Below are 13 silicon-doped crystals with their change in volume per atom and substitution energy, each calculated with PET-OMat-S using UPET 0.3.1.

| crystal | crystal structure | defect | change in volume (%) | substitution energy (eV) |
|---|---|---|---|---|
| C | diamond | Si-doped, cell of 54 atoms | 2.95 | 4.3 |
| Al2Ga4As3P3 | P3m1 | Si-doped, cell of 36 atoms | 0.63 | 1.6 |
| AlAs | NiAs type | Si-doped, cell of 72 atoms | -0.10 | 1.2 |
| CsAlO2 | I4_1/amd | Si-doped, −1% biaxial strain in the (001) plane, cell of 32 atoms | -1.31 | 0.8 |
| Ag | fcc | Si-doped, cell of 27 atoms | -0.80 | 0.6 |
| GaAlAs2 | P-4m2 | Si-doped, cell of 32 atoms | -0.09 | 1.4 |
| K2SnAs2S6 | P-3 | Si-doped, cell of 33 atoms | 2.97 | -0.1 |
| HgS | zinc blende | Si-doped, cell of 54 atoms | -0.37 | -0.7 |
| Ga4BiSb3 | P-4m2 | Si-doped, cell of 32 atoms | 0.18 | 0.9 |
| GaAlN2 | P3m1 | Si-doped, cell of 48 atoms | 3.27 | 6.2 |
| Th2Ga | I4/mcm | Si-doped, cell of 24 atoms | -0.15 | -0.4 |
| Ga2CdO4 | spinel | Si-doped, cell of 28 atoms | -0.74 | -0.9 |
| In2O3 | R-3c | Si-doped, cell of 30 atoms | -2.99 | -1.1 |

In most pairs of crystals, the one with the higher substitution energy also has the larger change in volume per atom. One exception involves Si-doped AlAs and Si-doped K2SnAs2S6. The substitution energy of Si-doped AlAs (1.2 eV) exceeds that of Si-doped K2SnAs2S6 (-0.1 eV), while its change in volume per atom (-0.10 %) is smaller than that of Si-doped K2SnAs2S6 (2.97 %).

Likewise, Si-doped CsAlO2 has a higher substitution energy than Si-doped HgS (0.8 eV against -0.7 eV) and still a smaller change in volume per atom (-1.31 % against -0.37 %). The 3 crystals that contain oxygen have a mean change in volume per atom of -1.68 %, the others a mean of 0.85 %. These energies describe neutral defects. The pure elements serve as the source and sink for exchanged atoms.